**Table of density and volume per atom for crystals that contain silicon**

The table lists density and volume per atom for 16 crystals that contain silicon, calculated with CHGNet 0.3.0 in the chgnet package.

| crystal | structure | density (g/cm³) | volume per atom (Å³) |
|---|---|---|---|
| TiSi2O6 | C2 | 2.3 | 16.0 |
| SiO2 | I-4 | 2.0 | 16.5 |
| Nb3Si | P4_2/n | 7.4 | 17.2 |
| SiGeO4 | P2_1 | 2.8 | 16.0 |
| ZrSi2 | Fddd | 4.9 | 16.8 |
| HfMoSi | Pnma | 10.0 | 16.8 |
| Fe5Si3 | P6_3/mcm | 6.8 | 11.1 |
| BeSiAs2 | I-42d | 4.0 | 19.4 |
| Co2NiRu2Si10 | R3m | 5.3 | 13.9 |
| Si3Ge3N8 | Cc | 4.2 | 11.7 |
| SiGeO4 | I-4 | 2.9 | 15.9 |
| Pd4SiGe3 | P2_1/m | 8.6 | 16.2 |
| Ti2VWSi8 | C222 | 5.7 | 13.6 |
| Ti3Si | P4_2/n | 4.4 | 16.3 |
| DyPt2Si2 | P4/nmm | 11.6 | 17.4 |
| SiO2 | Ima2 | 1.8 | 18.4 |

The volume per atom ranges from 11.1 Å³ for Fe5Si3 to 19.4 Å³ for BeSiAs2. The volume per atom does not follow the density in any clear way here. For each crystal, density equals mean atomic mass over volume per atom. Mass in u over volume in Å³, times 1.6605, gives the density in g/cm³.